Listed below are the mean nearest-neighbour distance, formation energy and minimum direct gap of 19 crystals of space group I-4. All values were obtained from r2SCAN calculations in VASP 6.6.1.

<table>
<tr><th>crystal</th><th>mean nearest-neighbour distance (Å)</th><th>formation energy (eV/atom)</th><th>minimum direct gap (eV)</th></tr>
<tr><td>NaLaHfSnO6</td><td>2.15</td><td>−2.9984</td><td>4.83</td></tr>
<tr><td>AlGaCdTe4</td><td>2.67</td><td>−0.5245</td><td>2.05</td></tr>
<tr><td>SiGeO4</td><td>1.64</td><td>−2.3980</td><td>5.50</td></tr>
<tr><td>AgGeBO4</td><td>1.64</td><td>−1.7236</td><td>2.62</td></tr>
<tr><td>Zn4SiGeO8</td><td>1.77</td><td>−2.0157</td><td>3.04</td></tr>
<tr><td>HfZnCu2S4</td><td>2.32</td><td>−0.9611</td><td>1.85</td></tr>
<tr><td>AlIn2BN4</td><td>1.79</td><td>−0.6118</td><td>1.87</td></tr>
<tr><td>Cd4HgTe5</td><td>2.84</td><td>−0.4880</td><td>0.80</td></tr>
<tr><td>Al2HgS4</td><td>2.30</td><td>−0.9962</td><td>2.61</td></tr>
<tr><td>GeSnS4</td><td>2.26</td><td>−0.4223</td><td>2.61</td></tr>
<tr><td>BPSe4</td><td>2.09</td><td>−0.1393</td><td>1.92</td></tr>
<tr><td>HfSnS4</td><td>2.40</td><td>−0.9253</td><td>2.07</td></tr>
<tr><td>AlAg2BSe4</td><td>2.27</td><td>−0.4270</td><td>1.85</td></tr>
<tr><td>ScAsO4</td><td>1.73</td><td>−2.3495</td><td>5.36</td></tr>
<tr><td>Sc2CdS4</td><td>2.46</td><td>−1.5609</td><td>3.08</td></tr>
<tr><td>ZnBeSn2As4</td><td>2.39</td><td>−0.2573</td><td>0.79</td></tr>
<tr><td>Si2Ge4SnPb</td><td>2.48</td><td>0.0974</td><td>0.27</td></tr>
<tr><td>ZnCu2GeSe4</td><td>2.41</td><td>−0.4435</td><td>0.31</td></tr>
<tr><td>Al2HgTe4</td><td>2.67</td><td>−0.4786</td><td>1.53</td></tr>
</table>

With some exceptions, the crystals with a larger minimum direct gap are those with a lower formation energy. Although the minimum direct gap of GeSnS4 (2.61 eV) is larger than that of HfZnCu2S4 (1.85 eV), the formation energy of GeSnS4 (−0.4223 eV/atom) is higher than that of HfZnCu2S4 (−0.9611 eV/atom). Grouping the table by whether the crystals contain oxygen gives a mean formation energy of −2.2970 eV/atom for those 5 crystals and −0.5813 eV/atom for the others. A similar minimum direct gap does not imply a similar formation energy, as seen for AgGeBO4 (2.62 eV, −1.7236 eV/atom) and GeSnS4 (2.61 eV, −0.4223 eV/atom). The highest formation energy in the table is found for Si2Ge4SnPb, with 0.0974 eV/atom. The lowest formation energy is that of NaLaHfSnO6, with −2.9984 eV/atom. The calculations give no information on the synthesizability of all of these crystals. Several exist only as computed structures.